# Computed bulk modulus, elastic constant C11, elastic constant C44 and Poisson's ratio for a set of crystals of space group P-43m

Calculations with PET-OMAD-S in UPET provided the bulk modulus, elastic constant C11, elastic constant C44 and Poisson's ratio of 8 crystals of space group P-43m, which are presented in the following table.

\begin{tabular}{lrrrr}
\hline
crystal & bulk modulus (GPa) & C11 (GPa) & C44 (GPa) & Poisson's ratio \\
\hline
SiC7 & 336.04 & 670.92 & 356.58 & 0.1473 \\
GaIn3N4 & 140.83 & 188.26 & 85.72 & 0.3130 \\
Al4P3N & 101.47 & 149.01 & 66.91 & 0.2808 \\
GeSn4C3 & 99.22 & 147.15 & 66.56 & 0.2772 \\
NbCu3S4 & 43.21 & 97.11 & 18.69 & 0.2526 \\
In3BSb4 & 51.65 & 72.89 & 28.87 & 0.3080 \\
In4Sb3P & 47.17 & 64.44 & 26.21 & 0.3168 \\
Cd3HgTe4 & 40.20 & 49.56 & 18.31 & 0.3594 \\
\hline
\end{tabular}

The highest elastic constant C44 in the table belongs to SiC7, with 356.58 GPa. At the other end of the range lies Cd3HgTe4, with 18.31 GPa. The bulk modulus and the elastic constant C44 place the crystals in the same sequence, with no deviations.